Below, the maximum atomic spin moments of 7 crystals of four elements are shown. These values were obtained from HSE03 calculations in the unnamed code. A separate method, PBEsol, was used earlier to relax the structures. The mean atomic mass is not a result of the calculations. It follows from the formula.

```
crystal              max. spin moment of an atom (μB)  mean atomic mass (u)
Eu3In2O5F2 (I4/mmm)                             6.926                 66.96
CrWMoN3 (R32)                                   2.595                 62.30
NbCrWN3 (R32)                                   2.478                 61.79
HfVN2F2 (Pm)                                    0.920                 49.24
Cs3V2CrF12 (Amm2)                               2.379                 43.37
LaYV2O6 (P-3m1)                                 1.512                 42.57
Ca2TiCrO6 (P4/mmm)                              1.724                 27.60
```

Of all entries, the maximum atomic spin moment of Eu3In2O5F2 is largest (6.926 μB). That of HfVN2F2 is smallest (0.920 μB). In most cases, a higher mean atomic mass goes with a larger maximum atomic spin moment. Exceptions may occur.

HfVN2F2 is an exception. Its mean atomic mass is higher than that of Ca2TiCrO6 (49.24 u against 27.60 u). Yet its maximum atomic spin moment, 0.920 μB, is smaller than that of Ca2TiCrO6, 1.724 μB. Of these crystals, 3 contain vanadium. Their mean maximum atomic spin moment is 1.604 μB. For the others, it is 3.431 μB. Whether each of these crystals can actually be made is not shown by such calculations. Some are known only on paper.